### The density of states near the Fermi level, mean nearest-neighbour distance, surface energy and work function of films with (001) faces that contain platinum

For 18 films with (001) faces that contain platinum, the table gives the density of states near the Fermi level, mean nearest-neighbour distance, surface energy and work function as calculated with PBE in VASP 6.6.1.

\begin{tabular}{lrrrrrr}
\hline
crystal & crystal structure & film & DOS within 0.2 eV of the Fermi level (states/eV per atom) & mean nearest-neighbour distance (Å) & surface energy (J/m²) & work function (eV) \\
\hline
CoPtSi2(001) & P2\_1 & 4.8 Å & 0.59 & 2.3479 & 0.75 & 4.9 \\
PtSi(001) & Pnma & 6.0 Å & 0.52 & 2.4250 & 1.40 & 4.7 \\
PdPtSi2(001) & P2\_1/m & 6.1 Å & 0.62 & 2.4374 & 1.51 & 4.6 \\
AlPt(001) & P2\_13 & 4.9 Å & 0.40 & 2.5217 & 1.35 & 4.7 \\
CoNiPt(001) & P2/m & 19.2 Å & 1.23 & 2.5388 & 1.37 & 5.0 \\
Cu4Pt(001) & Immm & 13.2 Å & 0.41 & 2.5435 & 1.64 & 4.3 \\
CePtSi2(001) & Cmcm & 6.4 Å & 1.88 & 2.5734 & 1.28 & 4.0 \\
Cu2Pt(001) & Immm & 11.9 Å & 0.52 & 2.5911 & 1.40 & 4.5 \\
PdPtTe2(001) & C2/m & 20.3 Å & 0.56 & 2.6020 & 0.58 & 4.8 \\
Fe2NiPt3(001) & P2/m & 19.8 Å & 1.03 & 2.6522 & 1.79 & 5.1 \\
PtSn4(001) & Ccce & 6.5 Å & 0.52 & 2.6732 & 0.56 & 4.1 \\
VPt2(001) & Immm & 12.6 Å & 1.17 & 2.7000 & 2.19 & 5.2 \\
Pd3Pt2(001) & Immm & 7.0 Å & 2.08 & 2.7132 & 1.57 & 4.8 \\
PtBiTe(001) & P2\_13 & 10.2 Å & 0.48 & 2.7336 & 0.37 & 4.3 \\
Pt(001) & fcc & 4.0 Å & 1.94 & 2.7397 & 1.86 & 5.8 \\
PtBi2(001) & Pa-3 & 10.3 Å & 0.45 & 2.7647 & 0.45 & 4.1 \\
Pt2Mo(001) & Immm & 4.2 Å & 1.97 & 2.7734 & 2.38 & 5.6 \\
Pd2Pt(001) & I4/mmm & 17.8 Å & 2.12 & 2.7781 & 1.55 & 5.0 \\
\hline
\end{tabular}

At the extremes of work function stand Pt(001) with 5.8 eV and CePtSi2(001) with 4.0 eV. As a tendency, crystals whose surface energy is higher also have a larger work function. An exception is Cu4Pt(001): its surface energy is higher than that of CoPtSi2(001) (1.64 J/m² against 0.75 J/m²), yet its work function is smaller (4.3 eV against 4.9 eV).